Table: surface energy and mean nearest-neighbour distance of films with (111) faces

This table holds the calculated surface energy and mean nearest-neighbour distance of 21 films with (111) faces. The calculations were done in LAMMPS at the MEAM level.

| crystal | crystal structure | film | surface energy (J/m²) | mean nearest-neighbour distance (Å) |
|---|---|---|---|---|
| W(111) | bcc | 10.1 Å | 4.007 | 2.6284 |
| Mo(111) | bcc | 4.5 Å | 3.143 | 2.6953 |
| V(111) | bcc | 7.7 Å | 2.703 | 2.4722 |
| Fe(111) | bcc | 7.3 Å | 2.565 | 2.4077 |
| TiCo3(111) | Cu3Au type | 6.1 Å | 2.383 | 2.4703 |
| TiPt3(111) | Cu3Au type | 9.0 Å | 2.220 | 2.7681 |
| FeCo3(111) | Cu3Au type | 8.0 Å | 2.119 | 2.4552 |
| TiNi3(111) | Cu3Au type | 8.2 Å | 2.103 | 2.5171 |
| Zr(111) | fcc | 5.1 Å | 2.063 | 3.2053 |
| VPt3(111) | Cu3Au type | 11.3 Å | 2.049 | 2.6795 |
| AlFe3(111) | Cu3Au type | 8.3 Å | 1.872 | 2.5359 |
| CoPt3(111) | Cu3Au type | 8.8 Å | 1.857 | 2.6682 |
| FePd3(111) | Cu3Au type | 8.8 Å | 1.776 | 2.6942 |
| Pt(111) | fcc | 15.9 Å | 1.708 | 2.7697 |
| AlNi3(111) | Cu3Au type | 4.1 Å | 1.650 | 2.4539 |
| MnNi3(111) | Cu3Au type | 6.2 Å | 1.559 | 2.4884 |
| Ni3Pd(111) | Cu3Au type | 4.2 Å | 1.507 | 2.4993 |
| Ni3Cu(111) | Cu3Au type | 6.0 Å | 1.451 | 2.4761 |
| Pd(111) | fcc | 9.1 Å | 1.434 | 2.7364 |
| Ag(111) | fcc | 9.6 Å | 0.833 | 2.8365 |
| Al2Pt(111) | antifluorite | 6.8 Å | 0.524 | 2.5256 |

There is no clear connection between the surface energy and the mean nearest-neighbour distance of these crystals. TiNi3(111) and Zr(111) have nearly the same surface energy (2.103 J/m² and 2.063 J/m²), but clearly different values of the mean nearest-neighbour distance: 2.5171 Å and 3.2053 Å.